## Reading a table of crystals that contain aluminium: band gaps

The band gaps of 7 crystals that contain aluminium appear in the table that follows. They come from calculations with r2SCAN, carried out in VASP. Before these calculations were made, each structure was relaxed using PBE. The mean atomic mass column is obtained from the formula alone, not from the computed results.

| crystal | band gap (eV) | mean atomic mass (u) |
|---|---|---|
| AlIn3N4 (Cm) | 0.664 | 53.4 |
| AlGaInAs3 (Imm2) | 0.726 | 72.7 |
| TiMn4Al8 (I4/mmm) | 0.000 | 37.2 |
| AlInBi2 (R-3m) | 0.000 | 139.9 |
| AlGa3AsP3 (R3m) | 1.611 | 50.5 |
| AlFeBi2O6 (P4/mmm) | 0.000 | 59.7 |
| Al2Ga2InAs2P3 (Cm) | 1.740 | 55.1 |

If we group together the 3 crystals that contain gallium, their band gaps average 1.359 eV. The other crystals average 0.166 eV. Setting the band gap against the mean atomic mass, we find no consistent pattern in these crystals.